Calculations with LDA in SIESTA give the densities of states near the Fermi level of the 6 crystals that contain osmium listed in the table below. The geometry of each crystal comes from an earlier relaxation with PBEsol, which is a different method from the one used here. Unlike the other columns, the mean atomic mass is not calculated but follows from the formula alone.

| crystal | DOS within 0.2 eV of the Fermi level (states/eV per atom) | mean atomic mass (u) |
|---|---|---|
| Ba2CdOsC6 (Fm-3m) | 0.6 | 64.94 |
| HgOs4Pb (P-6m2) | 1.6 | 194.78 |
| TiOsSb (P31m) | 0.6 | 119.95 |
| OsO2 (rutile) | 0.5 | 74.08 |
| TiOsP (P-62m) | 0.7 | 89.69 |
| Pt4Os (R-3m) | 1.2 | 194.11 |

The mean atomic mass tends to follow the density of states near the Fermi level. Crystals whose density of states near the Fermi level is higher mostly show a higher mean atomic mass, though not in every case. Compare Ba2CdOsC6 with OsO2. The density of states near the Fermi level is 0.6 states/eV per atom for Ba2CdOsC6 and 0.5 states/eV per atom for OsO2, so that of Ba2CdOsC6 is higher. Even so, the mean atomic mass of Ba2CdOsC6, 64.94 u, is lower than that of OsO2, 74.08 u. The highest density of states near the Fermi level in the table belongs to HgOs4Pb (1.6 states/eV per atom), the lowest to OsO2 (0.5 states/eV per atom).